This table records the density and effective electron mass obtained for 13 crystals of space group R32. All values were calculated with PBEsol in Quantum ESPRESSO.

```
crystal     density (g/cm³)  electron mass (mₑ)
SrTiGa2O6             5.657                1.10
SrSc2TiO6             4.316                1.07
SrAl2B2S7             2.040                0.96
SrLa2TiO6             5.008                0.96
SrAl2B2Se7            3.234                0.75
ZnCdC2O6              4.774                0.71
Ta2CuAgO6             9.167                0.63
KMg2BO3F2             2.064                0.59
SrAl2B2O7             2.727                0.54
ScInO3                5.677                0.34
SrAl2SnO6             5.686                0.26
Mg6AsP2Br3            2.922                0.22
ZnSnO3                6.757                0.18
```

No clear relation between effective electron mass and density was seen in this table. The highest density was found for Ta2CuAgO6, at 9.167 g/cm³. The lowest density belonged to SrAl2B2S7, at 2.040 g/cm³. The calculations did not settle whether every crystal listed can be made. Some are known only on paper.